Computed maximum atomic spin moment and maximum zone-centre phonon frequency without LO shift for a set of crystals that contain iron

Each row gives the calculated maximum atomic spin moment and maximum zone-centre phonon frequency without LO shift for one of 12 crystals that contain iron. The calculations used PBE, run in VASP.

```
crystal      structure  max. spin moment of an atom (μB)  max. phonon at Γ, no LO shift (cm⁻¹)
Fe3Pt       Cu3Au type                               2.7                                 270.2
Fe3Si            Fm-3m                               2.5                                 333.4
ZnFeCo2         P4/mmm                               2.7                                 273.1
Ga2Fe           P4/mmm                               1.9                                 246.1
K2NaFeF6         Fm-3m                               4.2                                 508.1
Fe3Sn       Cu3Au type                               2.4                                 251.7
MnFeCo2         P4/mmm                               3.1                                 293.8
FeCoNiPt          Pmmm                               2.9                                 235.8
GaFe3N           Pm-3m                               1.8                                 565.1
FePd3       Cu3Au type                               3.3                                 208.4
AlFe2W         Heusler                               0.5                                 340.3
TiFeSn    half-Heusler                               1.6                                 233.1
```

The maximum atomic spin moment and the maximum zone-centre phonon frequency without LO shift show no evident connection here.